The table lists the Fermi velocity and mean nearest-neighbour distance of 8 crystals that contain gallium, calculated with optB88-vdW in CP2K.

| crystal | mean Fermi velocity (×10⁵ m/s) | mean nearest-neighbour distance (Å) |
|---|---|---|
| GaTe (rock salt) | 10.18 | 2.997 |
| Li2GaAu (F-43m) | 10.11 | 2.702 |
| GaP (WC type) | 9.78 | 2.644 |
| GaSe (rock salt) | 8.90 | 2.790 |
| Li2GaPt (F-43m) | 8.48 | 2.633 |
| Li2GaPd (F-43m) | 8.43 | 2.648 |
| GaS (rock salt) | 8.13 | 2.652 |
| GaP (NiAs type) | 7.26 | 2.616 |

The Fermi velocity generally follows the mean nearest-neighbour distance: a larger mean nearest-neighbour distance mostly comes with a higher Fermi velocity. Compare GaS and GaP (WC type): the mean nearest-neighbour distance is 2.652 Å for GaS and 2.644 Å for GaP (WC type), yet the Fermi velocity of GaS, 8.13 ×10⁵ m/s, is lower than that of GaP (WC type), 9.78 ×10⁵ m/s.